The following table gives calculated values for the c-axis product of resistivity and mean free path and minimum optical phonon frequency of 8 crystals of four elements. The calculations were carried out in the unnamed plane-wave code with r2SCAN.

| crystal | structure | c-axis product of resistivity and mean free path (×10⁻¹⁶ Ω m²) | min. optical phonon at Γ (cm⁻¹) |
|---|---|---|---|
| HfNiRuSi2 | I-4m2 | 9.0 | 114.49 |
| TaWSiC | P3m1 | 11.8 | 133.97 |
| Zr2HfCN2 | P-3m1 | 12.8 | 108.60 |
| TiVMoC2 | R3m | 13.3 | 151.86 |
| AgIrRuMo | P3m1 | 15.5 | 62.94 |
| AlCuIrRu | P4mm | 23.4 | 148.58 |
| TiTaMoP3 | P3m1 | 25.4 | 137.47 |
| ZrHf2C2N | P-3m1 | 28.9 | 98.63 |

Of the crystals in the table, TiVMoC2 has the highest minimum optical phonon frequency, 151.86 cm⁻¹, and AgIrRuMo has the lowest, 62.94 cm⁻¹. Knowing the minimum optical phonon frequency of a crystal in this table does not allow a reliable guess at its c-axis product of resistivity and mean free path.